## Calculated density and mean nearest-neighbour distance for crystals of space group Pmn2_1

Calculated density and mean nearest-neighbour distance of 10 crystals of space group Pmn2_1 (SevenNet-l3i5, SevenNet 0.13.0). Unlike the other columns, the mean atomic mass is taken from the formula.

\begin{tabular}{lrrr}
\hline
crystal & mean atomic mass (u) & density (g/cm³) & mean nearest-neighbour distance (Å) \\
\hline
HfCo2MoSi2 & 75 & 9.22 & 2.401 \\
MnFeCo2P2 & 48 & 7.28 & 2.219 \\
Cu2HgSiO4 & 52 & 6.92 & 1.819 \\
WSnO5 & 55 & 6.20 & 1.913 \\
Ga2AsN & 57 & 5.61 & 2.095 \\
SiGeO4 & 27 & 5.16 & 1.829 \\
Ga2SbP & 73 & 4.89 & 2.456 \\
LaTaO4 & 64 & 4.31 & 1.979 \\
YTaO4 & 56 & 4.12 & 1.955 \\
ScTaO4 & 48 & 4.03 & 1.925 \\
\hline
\end{tabular}

A higher mean atomic mass tends to go with a larger mean nearest-neighbour distance, with some exceptions. YTaO4 is an exception: its mean atomic mass is higher than that of MnFeCo2P2 (56 u against 48 u), yet its mean nearest-neighbour distance is smaller (1.955 Å against 2.219 Å).

The mean nearest-neighbour distance ranges from 1.819 Å for Cu2HgSiO4 to 2.456 Å for Ga2SbP. Along ScTaO4 1.925 Å, YTaO4 1.955 Å, LaTaO4 1.979 Å, where one element descends its group, the mean nearest-neighbour distance rises steadily.

Whether all of these crystals can be made does not follow from the calculations. Some are known only on paper.